For 9 crystals of space group Immm, the formation energy and net spin moment per atom were calculated with PBEsol using VASP 6.6.1, and the results are collected in the table. The mean atomic mass in the table was not a result of the calculations but followed from the formula of each crystal.

```
crystal	formation energy (eV/atom)	net moment per atom (μB)	mean atomic mass (u)
Sr3Ni2O5	-2.09	0.08	46
RuSi3O8	-2.31	0.14	26
Fe2MoB4	-0.47	0.20	36
BaY2MnO5	-2.93	0.46	50
Mn3Fe6Si2Ge	-0.34	0.75	52
Mn5CoSn6	-0.07	0.93	87
MnCoNi5Pt	-0.06	1.09	75
Mn2ZnS3	-0.47	1.43	45
MnCo5NiPt	0.03	1.45	75
```

Crystals with a higher formation energy mostly had a larger net spin moment per atom as well. Sr3Ni2O5 did not follow this tendency. Its formation energy was higher than that of BaY2MnO5 (-2.09 eV/atom against -2.93 eV/atom), yet its net spin moment per atom was smaller, at 0.08 μB against 0.46 μB.